This entry gives the calculated lattice parameter a and maximum zone-centre phonon frequency without LO shift for 14 crystals with the rock-salt structure, obtained with revPBE in SIESTA.

| crystal | a (Å) | max. phonon at Γ, no LO shift (cm⁻¹) |
|---|---|---|
| SiPb | 5.9326 | 168.6 |
| LaP | 6.0950 | 161.7 |
| NbC | 4.5006 | 512.8 |
| SiGe | 5.3050 | 187.6 |
| SiSn | 5.7169 | 174.5 |
| InN | 4.7621 | 244.6 |
| ScN | 4.5365 | 276.1 |
| LaAs | 6.2364 | 125.4 |
| ZrN | 4.6174 | 472.2 |
| TiN | 4.2748 | 490.9 |
| InSi | 5.7043 | 190.9 |
| TaC | 4.4906 | 533.2 |
| HfN | 4.5716 | 469.1 |
| TiSi | 5.1270 | 385.1 |

Crystals with a larger lattice parameter a tend to have a lower maximum zone-centre phonon frequency without LO shift, though not in every case. ZrN runs against this trend. Its lattice parameter a is larger than that of ScN (4.6174 Å against 4.5365 Å), yet its maximum zone-centre phonon frequency without LO shift is higher (472.2 cm⁻¹ against 276.1 cm⁻¹). Among the crystals that contain nitrogen, 5 in number, the lattice parameter a averages 4.5525 Å. Among the rest it averages 5.4565 Å.